# Crystals that contain silicon and their band gap and mean nearest-neighbour distance

The table below lists the band gap and mean nearest-neighbour distance of 14 crystals that contain silicon, calculated with PBE+D3(BJ) in CP2K. The PBE+D3(BJ) results for band gaps usually underestimate the measured values.

| crystal | band gap (eV) | mean nearest-neighbour distance (Å) |
|---|---|---|
| Zn2SiSnN4 (Pc) | 1.627 | 1.86 |
| Si3GeSn2 (Imm2) | 0.256 | 2.48 |
| Si4GeC3 (Amm2) | 0.000 | 1.95 |
| SiGeO4 (C222_1) | 4.125 | 1.66 |
| CaSi (Cmcm) | 0.000 | 2.73 |
| Li4SiSnAs4 (Amm2) | 0.000 | 2.50 |
| SiSn (P-6m2) | 0.183 | 2.49 |
| MgSiO3 (R3c) | 5.159 | 1.82 |
| Si5C3 (R3m) | 0.000 | 1.88 |
| SiPbO4 (I4_1md) | 0.374 | 1.83 |
| ZnSiN2 (Pna2_1) | 3.392 | 1.82 |
| MgSiN2 (R-3m) | 4.271 | 1.98 |
| BaSiN2 (R3m) | 0.863 | 1.93 |
| Ba3Si (P6_3/mcm) | 0.000 | 3.22 |

- A mean band gap of 3.219 eV holds for the 3 crystals that contain oxygen, against 0.963 eV for all others.
- On the whole, the mean nearest-neighbour distance runs against the band gap, with a larger band gap usually accompanied by a smaller mean nearest-neighbour distance.
- One case against the tendency: MgSiN2, with a larger band gap than SiPbO4 (4.271 eV against 0.374 eV), has a mean nearest-neighbour distance of 1.98 Å, which is larger than the 1.83 Å of SiPbO4.